The data set covers 8 films that contain oxygen. For each of them the table gives the band gap and mean nearest-neighbour distance, calculated with PBEsol in VASP 6.6.1.

| crystal | crystal structure | film | band gap (eV) | mean nearest-neighbour distance (Å) |
|---|---|---|---|---|
| Mg5ZnO6(010) | Cmmm | 19.0 Å | 2.4 | 2.0996 |
| SrCuPbO3(100) | Imm2 | 3.5 Å | 0.0 | 2.0556 |
| LaCuSeO(100) | P4/nmm | 4.0 Å | 1.1 | 2.3273 |
| Hf3SnO8(001) | Immm | 10.2 Å | 1.8 | 2.0062 |
| SiGeO4(010) | Pc | 21.2 Å | 2.9 | 1.6528 |
| AgO(001) | I4_1/a | 6.9 Å | 0.0 | 2.0797 |
| HfO2(001) | I4_1/amd | 13.1 Å | 3.5 | 2.0489 |
| Ag3CO3(010) | – | 9 Å, C at the surface | 0.0 | 1.7799 |

Across this table, the mean nearest-neighbour distance shows no clear dependence on the band gap.